For 9 tungsten vacancies, the table reports the defect formation energy, density of states near the Fermi level and outward shift of the neighbours. All entries come from PBEsol calculations that we run in VASP 6.6.1.

| crystal | crystal structure | defect | defect formation energy (eV) | DOS within 0.4 eV of the Fermi level (states/eV per atom) | mean outward shift of neighbours (Å) |
|---|---|---|---|---|---|
| TiWN2 | P3m1 | W vacancy (site 2 of 2), cell of 31 atoms | 2.00 | 0.6 | 0.071 |
| W2MoN3 | R32 | W vacancy, cell of 23 atoms | −1.72 | 0.4 | 0.056 |
| WN | NiAs type | W vacancy, cell of 35 atoms | −1.38 | 0.4 | −0.011 |
| Al5CuWMo | P4/mmm | W vacancy, cell of 31 atoms | 1.33 | 0.3 | −0.011 |
| Re2W | P-3m1 | W vacancy, cell of 23 atoms | 2.25 | 0.9 | −0.035 |
| NbW4 | I4/mmm | W vacancy (next to 8 W), cell of 24 atoms | 4.38 | 0.6 | −0.036 |
| W3MoSi7Ge | Cm | W vacancy (site 1 of 3), cell of 35 atoms | 2.96 | 0.2 | −0.047 |
| TaW3 | Fm-3m | W vacancy (next to 4 Ta and 4 W), cell of 31 atoms | 3.79 | 0.5 | −0.048 |
| W4MoSi10 | Immm | W vacancy (site 1 of 2), cell of 29 atoms | 3.50 | 0.2 | −0.052 |

A higher defect formation energy mostly goes with a smaller outward shift of the neighbours in this set. One exception is the W vacancy in TiWN2: its defect formation energy is higher than that of the W vacancy in WN (2.00 eV against −1.38 eV), yet its outward shift of the neighbours is larger (0.071 Å against −0.011 Å). The W vacancy in NbW4 and the W vacancy in W4MoSi10 form another exception. The W vacancy in NbW4 has the higher defect formation energy (4.38 eV versus 3.50 eV), yet its outward shift of the neighbours is larger (−0.036 Å versus −0.052 Å). The largest outward shift of the neighbours belongs to the W vacancy in TiWN2 (0.071 Å) and the smallest outward shift of the neighbours to the W vacancy in W4MoSi10 (−0.052 Å). The defects here are neutral. Their energies assume that atoms are exchanged with the pure elements.